# Calculated values of band gap and effective electron mass for crystals that contain boron

The table collects the calculated band gap and effective electron mass of 9 crystals that contain boron, obtained with HSE06 as implemented in VASP. The crystal structures had previously been relaxed with r2SCAN+rVV10. No calculation is required for the mean atomic mass, which is determined by the formula.

| crystal | band gap (eV) | mean atomic mass (u) | electron mass (mₑ) |
|---|---|---|---|
| Ga5BN6 (P-62m) | 3.090 | 37 | 0.289 |
| Ga2BN3 (Amm2) | 3.698 | 32 | 0.444 |
| GaBN2 (Amm2) | 3.917 | 27 | 0.536 |
| GaB2N3 (Amm2) | 4.480 | 22 | 0.542 |
| BP (P6_3/mmc) | 1.192 | 21 | 0.423 |
| B4P3N (Imm2) | 0.862 | 19 | 0.374 |
| GaB5N6 (P-62m) | 4.755 | 17 | 0.942 |
| B4PN3 (Imm2) | 2.262 | 15 | 0.437 |
| BN (P-6m2) | 5.680 | 12 | 0.749 |

The largest effective electron mass in the table is found for GaB5N6 (0.942 mₑ), and the smallest effective electron mass for Ga5BN6 (0.289 mₑ). Crystals with a larger band gap tend to have a larger effective electron mass as well.

An exception to this tendency is provided by Ga5BN6 and BP: Ga5BN6 has the larger band gap of the two (3.090 eV against 1.192 eV), yet its effective electron mass (0.289 mₑ) is smaller than that of BP (0.423 mₑ). When the table is divided into the 3 crystals that contain phosphorus and the others, mean effective electron masses of 0.411 mₑ and 0.584 mₑ are found, respectively.